# Table of density and band gap for crystals that contain carbon

This table gives the density and band gap for 8 crystals that contain carbon. The values come from calculations with PBEsol+D3(BJ), done in GPAW 26.7.0.

| crystal | density (g/cm³) | band gap (eV) |
|---|---|---|
| LiC (I4_1/acd) | 1.4 | 3.2 |
| NaC (I4_1/acd) | 1.7 | 3.2 |
| SiC (P-6m2) | 3.1 | 0.3 |
| SiC (P3m1) | 3.3 | 1.6 |
| SiC (NiAs type) | 4.0 | 0.0 |
| SnGeSiC (Pmn2_1) | 5.4 | 0.0 |
| Ga4C (P-43m) | 6.3 | 0.0 |
| SnC (P6_3mc) | 7.0 | 1.0 |

Crystals with a higher density mostly have a smaller band gap. There are exceptions. SnC and SiC (NiAs type) go against this tendency. The density of SnC is higher, 7.0 g/cm³ against 4.0 g/cm³. Yet its band gap is larger, 1.0 eV against 0.0 eV.